### Band gaps for a set of crystals that contain cadmium

The band gaps of 10 crystals that contain cadmium were computed with PBE+rVV10L in VASP 6.6.1. The table collects the results. Before these calculations, the structures were relaxed with PBE. The mean atomic mass follows directly from the formula and was not calculated.

| crystal | structure | mean atomic mass (u) | band gap (eV) |
|---|---|---|---|
| ZnCdPt2F12 | P-1 | 49.7 | 1.966 |
| Cd2CuAuPb2 | F222 | 150.0 | 0.000 |
| Cd2SnTe3 | I4/mmm | 121.1 | 0.000 |
| Cd2AgAuPb2 | F222 | 157.3 | 0.000 |
| Cd2SeS | P-4m2 | 84.0 | 0.653 |
| ZnCd2Te3 | I-4m2 | 112.2 | 0.645 |
| Cd2AuPtPb2 | F222 | 171.9 | 0.000 |
| Cd5HgSe3S3 | Pm | 91.3 | 0.327 |
| Zn2CdS3 | I-4m2 | 56.6 | 1.467 |
| HgCdTe2 | P3m1 | 142.1 | 0.000 |

The mean atomic mass tends to fall as the band gap rises. Compare ZnCd2Te3 and Cd5HgSe3S3. The band gap is 0.645 eV for ZnCd2Te3 and 0.327 eV for Cd5HgSe3S3. The mean atomic mass of ZnCd2Te3, 112.2 u, is nevertheless higher than that of Cd5HgSe3S3, 91.3 u. The 3 crystals that contain zinc have a mean band gap of 1.359 eV. The others have a mean of 0.140 eV.